### Calculated change in volume per atom and distance to the site's neighbours for point defects in crystals that contain aluminium

Below are change in volume per atom and distance to the site's neighbours of 13 point defects in crystals that contain aluminium. None of the values is measured. They were computed in VASP 6.6.1 with LDA.

```
crystal      crystal structure                      defect  change in volume (%)  mean distance to neighbours (Å)
Al2GaN3                   P3m1                      25% Sc                  5.48                             2.02
InAlN2                    P3m1  Sn-doped, cell of 36 atoms                  2.45                             2.12
Al5GaN6                     Cm                      10% Sn                  4.33                             2.12
YScAlN3                   P3m1  Zn-doped, cell of 24 atoms                 -2.72                             2.32
GaAlAs2                    R3m   P-doped, cell of 28 atoms                 -0.81                             2.37
AlGa3Sb2As2               P3m1  Si-doped, cell of 32 atoms                 -2.07                             2.37
AlGaBiSb                   R3m  Si-doped, cell of 28 atoms                 -2.65                             2.42
AlGa5AsP5                   Pm  Sn-doped, cell of 24 atoms                  2.32                             2.52
Al3Ga3Sb5P                P3m1  Zn-doped, cell of 36 atoms                 -0.59                             2.56
TiNbAl2Ru4                R-3m                      25% Zn                 -0.16                             2.62
Al4AsP3                   Amm2                    12.5% Pb                  3.98                             2.63
Al3Rh2Ir                  Cmmm  Cd-doped, cell of 24 atoms                  1.88                             2.66
AlRu                 CsCl type  Sb-doped, cell of 32 atoms                  2.14                             2.75
```

For change in volume per atom, Al2GaN3 with 25% Sc leads with 5.48 %. Zn-doped YScAlN3 comes last with -2.72 %. Knowing the distance to the site's neighbours of a crystal here says little about its change in volume per atom.